**Calculated maximum atomic spin moment, formation energy and mean nearest-neighbour distance for crystals of two elements**

For 7 crystals of two elements, the maximum atomic spin moment, formation energy and mean nearest-neighbour distance were calculated with PBE+D3(BJ) in GPAW and are given in the table. Values of the mean atomic mass derive from the formula rather than from the calculations.

```
crystal            max. spin moment of an atom (μB)  formation energy (eV/atom)  mean atomic mass (u)  mean nearest-neighbour distance (Å)
CrBr2 (rutile)                                  3.5                       -0.85                  70.6                                2.569
VSe2 (Pa-3)                                     2.3                       -0.51                  69.6                                2.510
TiN (I4/mmm)                                    0.1                       -1.44                  30.9                                2.055
CrBr2 (CdI2 type)                               3.4                       -0.83                  70.6                                2.637
MnI2 (P4/mmm)                                   4.2                       -0.26                 102.9                                2.732
CeTe3 (Cmcm)                                    0.6                       -0.99                 130.7                                3.145
VSe2 (P6_3/mmc)                                 0.8                       -0.69                  69.6                                2.481
```

CeTe3 has the largest mean nearest-neighbour distance of the table, 3.145 Å, and TiN the smallest, 2.055 Å. The mean nearest-neighbour distance mostly increases along with the mean atomic mass.